The table below lists the effective hole mass and minimum direct gap of 16 crystals of space group P3m1, all of which were calculated with GLLB-SC in GPAW. Before these calculations, the structures of the crystals had been relaxed with a different method, r2SCAN.

```
crystal      hole mass (mₑ)  minimum direct gap (eV)
Si3Ge2Sn                0.1                    0.586
Cd4TeSe2S               0.3                    0.590
MgCdHgTe3               0.2                    0.840
MgCdHgSe3               0.3                    1.001
ZnHgS2                  0.3                    1.065
Mg3Zn3TeS5              0.3                    1.224
MgCd3Te2Se2             0.3                    1.270
Cd5HgS6                 0.4                    1.650
Ga2InP3                 0.2                    1.812
Cd2PbSe3                0.9                    1.991
Mg2Cd4Se3S3             0.5                    2.184
TiZnN2                  0.4                    2.557
MgPbTeSe                0.5                    2.782
ZnBeTe2                 0.3                    2.832
MgZn3O4                 0.8                    3.002
Mg8TeSe3S4              0.5                    3.054
```

Crystals with a larger minimum direct gap tend to have a larger effective hole mass as well, although this is a general tendency and not a strict rule. An example that breaks the trend is Ga2InP3, whose minimum direct gap of 1.812 eV is larger than the 0.590 eV of Cd4TeSe2S, but whose effective hole mass of 0.2 mₑ is smaller than the 0.3 mₑ of Cd4TeSe2S.

The minimum direct gap ranges from 0.586 eV for Si3Ge2Sn, which has the smallest minimum direct gap, up to 3.054 eV for Mg8TeSe3S4, which has the largest minimum direct gap. Taking only the 4 crystals that contain mercury, the mean minimum direct gap is 1.139 eV, while for the remaining crystals it is 1.990 eV.

Calculations like these do not establish whether all of the crystals can be made in practice, and some of them exist only on paper.